The values below are calculated with r2SCAN in the unnamed plane-wave code and cover the mean nearest-neighbour distance and lattice parameter b of 12 crystals of space group Pm that contain germanium.

| crystal | mean nearest-neighbour distance (Å) | b (Å) |
|---|---|---|
| SiGe5N8 | 1.80 | 3.0497 |
| Si7GeC8 | 1.89 | 3.0957 |
| Ni8Si7Ge | 2.27 | 3.3314 |
| CoNi3Si2Ge2 | 2.29 | 3.2838 |
| Co3PdSi3Ge | 2.29 | 3.1751 |
| Ni3PtSi2Ge2 | 2.33 | 3.4581 |
| CoNi2RuGe4 | 2.36 | 3.2358 |
| CoPtSiGe | 2.36 | 3.4958 |
| Nb3Ni3Si2GeSn | 2.39 | 3.6159 |
| CoPt3Si2Ge2 | 2.39 | 3.5635 |
| CoPd3Si2Ge2 | 2.40 | 3.3909 |
| ZrSiGe4Sn2 | 2.55 | 4.1959 |

The lattice parameter b ranges from 3.0497 Å for SiGe5N8 to 4.1959 Å for ZrSiGe4Sn2. The lattice parameter b mostly increases along with the mean nearest-neighbour distance: a larger mean nearest-neighbour distance usually comes with a larger lattice parameter b. The tendency does not hold for CoNi2RuGe4 and Ni8Si7Ge. With a mean nearest-neighbour distance of 2.36 Å, CoNi2RuGe4 exceeds Ni8Si7Ge (2.27 Å) in this respect, but its lattice parameter b of 3.2358 Å is smaller than that of Ni8Si7Ge, which is 3.3314 Å. Moving one element down its group gives the series CoNi3Si2Ge2 3.2838 Å, CoPd3Si2Ge2 3.3909 Å, CoPt3Si2Ge2 3.5635 Å, and the lattice parameter b grows at each step.